### Calculated mean nearest-neighbour distance, bulk modulus and shear modulus of crystals of three elements

This table holds mean nearest-neighbour distance, bulk modulus and shear modulus for 9 crystals of three elements. The calculations used SevenNet-l3i5 as implemented in SevenNet 0.13.0.

<table>
<tr><th>crystal</th><th>mean nearest-neighbour distance (Å)</th><th>bulk modulus (GPa)</th><th>shear modulus (GPa)</th></tr>
<tr><td>TiVO4 (Pc)</td><td>1.912</td><td>188.92</td><td>78.36</td></tr>
<tr><td>IrWO5 (Amm2)</td><td>1.907</td><td>191.80</td><td>64.27</td></tr>
<tr><td>TaVO4 (I-4m2)</td><td>2.004</td><td>146.19</td><td>46.07</td></tr>
<tr><td>Li12Ag3Hg (Pm-3m)</td><td>2.794</td><td>20.50</td><td>5.86</td></tr>
<tr><td>GaAlSb2 (Pmc2_1)</td><td>2.685</td><td>38.81</td><td>17.53</td></tr>
<tr><td>ZnHgS2 (Cm)</td><td>2.438</td><td>56.34</td><td>18.87</td></tr>
<tr><td>TiIrO4 (P2_1/c)</td><td>1.969</td><td>233.21</td><td>75.77</td></tr>
<tr><td>LiZnAs (half-Heusler)</td><td>2.589</td><td>52.86</td><td>30.65</td></tr>
<tr><td>Mo3PbO8 (Immm)</td><td>2.020</td><td>109.35</td><td>54.26</td></tr>
</table>

The mean nearest-neighbour distance is largest for Li12Ag3Hg, with 2.794 Å, and smallest for IrWO5, with 1.907 Å. Crystals with a higher bulk modulus mostly have a smaller mean nearest-neighbour distance. The trend fails for TiIrO4 and TiVO4. TiIrO4 has the higher bulk modulus of the two, 233.21 GPa against 188.92 GPa. Still, its mean nearest-neighbour distance is larger, at 1.969 Å against 1.912 Å.